# Calculated mean nearest-neighbour distance, ionisation energy, surface energy and band gap of films that contain silver

What follows is a table of 16 films that contain silver with their mean nearest-neighbour distance, ionisation energy, surface energy and band gap, each value calculated with PBEsol in the unnamed code.

| crystal | crystal structure | film | mean nearest-neighbour distance (Å) | ionisation energy (eV) | surface energy (J/m²) | band gap (eV) |
|---|---|---|---|---|---|---|
| CaAgSb(010) | Pnma | 9.1 Å | 2.8395 | 3.72 | 0.83 | 0.4 |
| ZrInAgTe3(010) | P2_1/m | 4.1 Å | 2.7532 | 5.37 | 0.33 | 1.0 |
| Ag2SnTe2Se(010) | Cmc2_1 | 13.4 Å | 2.6391 | 4.81 | 0.17 | 0.3 |
| Ag2HgSiTe4(100) | I-42m | 9.4 Å | 2.5945 | 5.18 | 0.42 | 0.4 |
| AgBr(11-20) | wurtzite | 4.4 Å | 2.5707 | 5.87 | 0.12 | 2.1 |
| InCdAgSe3(010) | Cm | 8.5 Å | 2.5622 | 5.53 | 0.31 | 1.1 |
| Na2In3AgS6(010) | C2/m | 5.7 Å | 2.5547 | 4.09 | 0.62 | 0.5 |
| AlGaAg2As2I2(100) | C2 | 9.2 Å | 2.4954 | 4.88 | 0.47 | 0.6 |
| GaInAg2Se4(100) | I-4 | 15.0 Å | 2.4597 | 5.70 | 0.59 | 0.4 |
| LiAgCl2(10-10) | R-3m | 8.6 Å | 2.4158 | 5.82 | 0.27 | 1.9 |
| Ag3PSe4(100) | Pmn2_1 | 15.7 Å | 2.3607 | 5.23 | 0.29 | 0.8 |
| Ag2SiSe3(010) | Cmc2_1 | 10.8 Å | 2.3592 | 5.28 | 0.20 | 1.0 |
| Ag2GeTeS2(010) | Imm2 | 11.9 Å | 2.3581 | 4.89 | 0.27 | 0.2 |
| Mg2AlAgS4(100) | I-42m | 8.5 Å | 2.2898 | 6.27 | 0.90 | 1.6 |
| AlAgO2(10-10) | P6_3/mmc | 5.0 Å | 1.8978 | 5.15 | 0.94 | 1.2 |
| LiAgF4(001) | P2_1/c | 8.1 Å | 1.8553 | 8.79 | 0.19 | 1.1 |

LiAgF4(001) comes out with the highest ionisation energy in the table (8.79 eV), and CaAgSb(010) with the lowest ionisation energy (3.72 eV). The ionisation energy follows the band gap fairly well, in the sense that crystals whose band gap is larger mostly have a higher ionisation energy too. Not every pair fits, though. AlAgO2(10-10) has a band gap of 1.2 eV and GaInAg2Se4(100) one of 0.4 eV, so AlAgO2(10-10) is the one with the larger band gap, and still its ionisation energy of 5.15 eV is lower than the 5.70 eV of GaInAg2Se4(100). A further case is CaAgSb(010) set against Ag2GeTeS2(010). Even though the band gap of CaAgSb(010) (0.4 eV) is larger than that of Ag2GeTeS2(010) (0.2 eV), its ionisation energy is lower, at 3.72 eV compared with 4.89 eV for Ag2GeTeS2(010).